Below are the band gap, density, bulk modulus and mean nearest-neighbour distance of 9 crystals that contain zinc. They were calculated with VASP, using LDA.

| crystal | band gap (eV) | density (g/cm³) | bulk modulus (GPa) | mean nearest-neighbour distance (Å) |
|---|---|---|---|---|
| LiZnP (half-Heusler) | 1.10 | 3.885 | 76.58 | 2.43 |
| ScZnAlO4 (R3m) | 3.33 | 4.549 | 200.97 | 1.91 |
| MgZn2Se3 (Imm2) | 1.63 | 4.732 | 63.56 | 2.44 |
| Zn3CdTe2SeS (P3m1) | 0.00 | 5.626 | 58.49 | 2.48 |
| ZnO (zinc blende) | 0.69 | 5.914 | 160.65 | 1.95 |
| Zn3CdTe4 (P-43m) | 1.05 | 5.961 | 53.18 | 2.63 |
| ZnGeN2 (R-3m) | 0.78 | 7.433 | 230.90 | 2.06 |
| ZnHg3Se4 (P-43m) | 0.00 | 7.727 | 60.60 | 2.51 |
| MnZn (CsCl type) | 0.00 | 8.178 | 159.88 | 2.51 |

Of all entries, the density of MnZn was highest (8.178 g/cm³), and that of LiZnP was lowest (3.885 g/cm³). Crystals with a larger band gap mostly had a lower density. One exception was ZnGeN2: its band gap was larger than that of Zn3CdTe2SeS (0.78 eV against 0.00 eV), yet its density was higher (7.433 g/cm³ against 5.626 g/cm³).